# Crystals of space group R-3m: formation energies

The table lists the formation energies of 18 crystals of space group R-3m, calculated with rev-vdW-DF2 in Quantum ESPRESSO 7.5. The calculations do not produce the mean atomic mass. It follows from the formula.

```
crystal,formation energy (eV/atom),mean atomic mass (u)
Zn4P3,0.1099,50.63
Nb2CS2,-1.0457,52.39
Ge2SeS,-0.2991,64.07
NaSn2As2,-0.2735,82.05
GeSb2Se4,-0.0519,90.29
InBi3S6,-0.5115,93.41
Pb4P2Te2S5,-0.3468,100.48
Sc2SnTe4,-0.9423,102.72
Sb2Te2Se,-0.1931,115.54
In2GeTe4,-0.1994,116.10
Sb4Te5Se,-0.1519,120.40
InTe,-0.3167,121.21
InBi3Se6,-0.4093,121.56
Pb4Bi2Te2S5,-0.5373,127.87
SnPbI4,-0.8701,138.92
SnBi2Te4,-0.2638,149.58
InPbTe,-0.0346,149.87
Bi4Se3,-0.2746,153.26
```

The lowest formation energy belongs to Nb2CS2 (-1.0457 eV/atom), the highest formation energy to Zn4P3 (0.1099 eV/atom). Knowing the formation energy of a crystal in this table tells us little about its mean atomic mass. Splitting the table, we find a mean formation energy of -0.5874 eV/atom for the 4 crystals that contain tin and of -0.3044 eV/atom for all others.